### Outward shift of the neighbours, maximum shift of a host atom and defect formation energy in point defects in crystals that contain silicon, computed values

Below are outward shift of the neighbours, maximum shift of a host atom and defect formation energy for 11 point defects in crystals that contain silicon. All numbers come from MACE-MPA-0+D3(BJ) calculations run in MACE.

| crystal | crystal structure | defect | mean outward shift of neighbours (Å) | max. shift of a host atom (Å) | defect formation energy (eV) |
|---|---|---|---|---|---|
| Ba3Si6N4O9 | P3 | O vacancy (site 1 of 3), cell of 43 atoms | -0.207 | 0.41 | 6.238 |
| Si2GeN4 | P2_1/m | N vacancy (site 4 of 4), cell of 27 atoms | -0.086 | 0.16 | 4.893 |
| Co3IrSi4 | R3 | Ir vacancy, cell of 31 atoms | -0.099 | 0.22 | 2.005 |
| Si3GeO8 | Cmmm | Si vacancy (site 2 of 2), cell of 23 atoms | 0.088 | 0.11 | 13.893 |
| SiGeO4 | Cmmm | O vacancy (next to 1 Ge and 2 Si), cell of 23 atoms | -0.187 | 0.76 | 5.176 |
| Mg3ZnSi4N8 | P1 | N vacancy (site 4 of 8), cell of 31 atoms | -0.073 | 0.08 | 4.939 |
| SiGeN2O | Cm | Si-on-Ge antisite, cell of 30 atoms | -0.104 | 0.19 | -2.736 |
| SiC | P3m1 | Si vacancy (site 1 of 5), cell of 39 atoms | 0.137 | 0.18 | 6.548 |
| SiO2 | P4_12_12 | O vacancy, cell of 23 atoms | -0.293 | 1.04 | 1.280 |
| ZnAl6SiN8 | Pm | Zn-on-N antisite (site 5 of 6), cell of 32 atoms | 0.333 | 0.42 | 8.746 |
| In2Si2O7 | C2/m | Si-on-In antisite, cell of 33 atoms | -0.347 | 0.66 | -1.082 |

The outward shift of the neighbours mostly follows the defect formation energy: the higher the one, the larger the other, with some exceptions. Compare the O vacancy in Ba3Si6N4O9 with the N vacancy in Si2GeN4. The defect formation energy of the O vacancy in Ba3Si6N4O9 is 6.238 eV, that of the N vacancy in Si2GeN4 4.893 eV, and yet the outward shift of the neighbours of the O vacancy in Ba3Si6N4O9 (-0.207 Å) is smaller than that of the N vacancy in Si2GeN4 (-0.086 Å).

Likewise for the O vacancy in SiGeO4 against the Ir vacancy in Co3IrSi4: the defect formation energy of the O vacancy in SiGeO4 is higher, 5.176 eV against 2.005 eV, yet its outward shift of the neighbours is smaller, -0.187 Å against -0.099 Å. Of all entries, the Si vacancy in Si3GeO8 has the highest defect formation energy (13.893 eV) and the Si-on-Ge antisite in SiGeN2O the lowest (-2.736 eV).